Band gap, density and volume per atom across crystals of space group Cm that contain phosphorus

For 9 crystals of space group Cm that contain phosphorus, we calculated the band gap, density and volume per atom with PBEsol, using the unnamed code, and collect the results here. The mean atomic mass column is taken from the formulas rather than computed. Compared with measurement, band gaps from PBEsol are usually too small. Calculations of this kind do not show whether all of these crystals can be made, and some exist only on paper.

<table>
<tr><th>crystal</th><th>band gap (eV)</th><th>density (g/cm³)</th><th>volume per atom (Å³)</th><th>mean atomic mass (u)</th></tr>
<tr><td>In6As5P</td><td>0.0</td><td>5.465</td><td>27.71</td><td>91.2</td></tr>
<tr><td>In5Bi2AsP2</td><td>0.0</td><td>6.169</td><td>30.39</td><td>112.9</td></tr>
<tr><td>GeSnAsP</td><td>0.0</td><td>5.945</td><td>20.76</td><td>74.3</td></tr>
<tr><td>GaInB6P4N4</td><td>0.0</td><td>3.862</td><td>11.54</td><td>26.8</td></tr>
<tr><td>In4SbP3</td><td>0.0</td><td>5.089</td><td>27.49</td><td>84.2</td></tr>
<tr><td>Ga2In2Sb2AsP</td><td>0.0</td><td>5.399</td><td>27.62</td><td>89.8</td></tr>
<tr><td>Ga2In2BiP3</td><td>0.0</td><td>5.521</td><td>25.23</td><td>83.9</td></tr>
<tr><td>B2AsP</td><td>0.9</td><td>4.234</td><td>12.50</td><td>31.9</td></tr>
<tr><td>AlGa2In3P6</td><td>1.1</td><td>4.249</td><td>22.69</td><td>58.1</td></tr>
</table>

In this set, the density is highest for In5Bi2AsP2 (6.169 g/cm³) and lowest for GaInB6P4N4 (3.862 g/cm³). Broadly, a higher density goes with a higher mean atomic mass in this set.

Despite a density of 5.945 g/cm³, higher than the 5.399 g/cm³ of Ga2In2Sb2AsP, GeSnAsP has a mean atomic mass of 74.3 u, which is lower than the 89.8 u of Ga2In2Sb2AsP. Ga2In2Sb2AsP is the less dense of the two even though its atoms are heavier. The reason is that they take up more room, 27.62 Å³ per atom against 20.76 Å³ for GeSnAsP. Taken as a group, the 5 crystals that contain arsenic have a mean density of 5.442 g/cm³, while the others have one of 4.680 g/cm³.